## Crystals of two elements: calculated formation energy and Debye temperature

In this example we computed the formation energy and Debye temperature of 20 crystals of two elements. Every calculation used PW91 and was run in SIESTA.

```
crystal    structure  formation energy (eV/atom)  elastic Debye temperature (K)
Ta2Cu         P4/mmm                       0.701                         253.48
Ge5C3          P-43m                       0.653                         540.81
MgW2     cubic Laves                       0.500                         301.04
SiSn        wurtzite                       0.168                         314.08
SiSn     zinc blende                       0.152                         323.51
SiSn            P3m1                       0.131                         318.49
Si3Ge5         P-43m                       0.025                         420.16
Cu3Au     Cu3Au type                      −0.027                         276.28
TiZn            R-3m                      −0.042                         323.77
InN      zinc blende                      −0.050                         351.14
LaAg       CsCl type                      −0.197                         130.90
PdSi       CsCl type                      −0.245                         225.68
InP      zinc blende                      −0.247                         290.28
InAs     zinc blende                      −0.269                         232.55
CrSi2         P6_422                      −0.277                         782.68
MgAg       CsCl type                      −0.277                         286.16
Ni3Si     Cu3Au type                      −0.455                         572.32
Mg3P2          P-3m1                      −0.688                         432.24
YS         rock salt                      −2.171                         371.74
LaS        rock salt                      −2.267                         304.17
```

Looking down the Debye temperature column, we found the largest value for CrSi2 (782.68 K) and the smallest for LaAg (130.90 K). In this set of crystals, the Debye temperature told us little about the formation energy. We saw no clear pattern between them. A close look at MgW2 and LaS was useful. Their Debye temperature was almost equal, 301.04 K and 304.17 K, yet the formation energy was 0.500 eV/atom for MgW2 and −2.267 eV/atom for LaS. The Debye temperature decreased steadily along the series InN 351.14 K, InP 290.28 K, InAs 232.55 K, where one element went down its group of the periodic table.